For 11 crystals with the zinc-blende structure, the lattice parameter a, elastic constant C11 and Young's modulus were calculated with SevenNet-l3i5+D3(BJ) in SevenNet and are given in the table.

| crystal | a (Å) | C11 (GPa) | Young's modulus (GPa) |
|---|---|---|---|
| GaAs | 5.683 | 90 | 72 |
| HgSe | 6.191 | 56 | 29 |
| InAs | 6.118 | 75 | 54 |
| AlAs | 5.670 | 98 | 79 |
| GaN | 4.518 | 242 | 228 |
| BeSe | 5.118 | 121 | 107 |
| CdSe | 6.126 | 58 | 34 |
| ZnSe | 5.666 | 82 | 58 |
| InN | 5.025 | 161 | 122 |
| MgSe | 5.918 | 59 | 42 |
| BAs | 4.773 | 190 | 153 |

No crystal changes position when the sorting key is switched from the elastic constant C11 to the Young's modulus. The mean elastic constant C11 is 75 GPa for the 5 crystals that contain selenium and 143 GPa for the others.